**Crystals that contain oxygen: band gaps**

Below, the table shows the band gaps of 16 crystals that contain oxygen, as we calculate them with LDA in ABINIT. We first relax all structures with PBEsol and then carry out the calculations on them. We obtain the mean atomic mass from the formula, not from the calculations.

```
crystal    structure  band gap (eV)  mean atomic mass (u)
Ga2CuO4       spinel          0.000                 38.14
MgCuO2         P-4m2          0.000                 29.96
NbVO4          P-4m2          0.000                 34.64
AlCuO2           R3m          0.000                 30.63
Ba3Pb2O7      I4/mmm          0.333                 78.20
VAlO4        P-42_1m          0.920                 23.65
HfTiSn2O6     P4/mmm          1.142                 55.98
Ba2HfPbO6     P4/mmm          1.432                 75.63
HfSiO4          Cmmm          1.784                 45.10
NbAlO4         P-4m2          2.233                 30.65
Ba2HfTiO6       Pmm2          2.335                 59.70
HfTiO4          P2_1          2.478                 48.39
TaAlO4        I4_1md          2.543                 45.32
Mg2ZnO3        P-3m1          3.137                 27.00
GeO2          P3_121          3.293                 34.88
SiO2          P6_322          5.351                 20.03
```

NbVO4 and GeO2 have nearly the same mean atomic mass (34.64 u and 34.88 u), but their band gaps differ clearly (0.000 eV and 3.293 eV). In this table, the mean atomic mass and the band gap show no clear relation. If we split the table, the 3 crystals that contain copper reach a mean band gap of 0.000 eV, and the rest reach 2.075 eV.